The following table contains the bulk modulus, Poisson's ratio, heat capacity at 300 K and volume per atom of 10 crystals with the fluorite structure. None of the values are measured. They were obtained from calculations with PBEsol in VASP.

| crystal | bulk modulus (GPa) | Poisson's ratio | isobaric heat capacity at 300 K (J/(K·mol of atoms)) | volume per atom (Å³) |
|---|---|---|---|---|
| SrH2 | 38.1 | 0.225 | 14.15 | 16.2 |
| CaH2 | 46.5 | 0.214 | 13.09 | 12.9 |
| VH2 | 190.7 | 0.281 | 9.06 | 6.0 |
| CaCl2 | 43.6 | 0.346 | 24.92 | 24.3 |
| NbH2 | 193.0 | 0.311 | 9.61 | 7.7 |
| BaH2 | 30.8 | 0.258 | 15.47 | 20.6 |
| CdF2 | 109.7 | 0.368 | 23.17 | 13.1 |
| BaCl2 | 33.7 | 0.328 | 25.00 | 32.0 |
| IrSn2 | 128.8 | 0.368 | 24.90 | 21.3 |
| SrBr2 | 31.7 | 0.340 | 25.52 | 32.6 |

The highest bulk modulus in the table belongs to NbH2 (193.0 GPa), while BaH2 has the lowest (30.8 GPa). Crystals with a larger volume per atom tend to have a lower bulk modulus, although the relation is not strict.

Not every pair follows this rule. With 24.3 Å³ against 20.6 Å³, CaCl2 has a larger volume per atom than BaH2, but its bulk modulus is higher: 43.6 GPa compared with 30.8 GPa. The same kind of departure appears when IrSn2 is compared with SrH2. At 21.3 Å³, the volume per atom of IrSn2 is larger than that of SrH2, which is 16.2 Å³, but the bulk modulus of IrSn2, at 128.8 GPa, is higher than the value of 38.1 GPa for SrH2.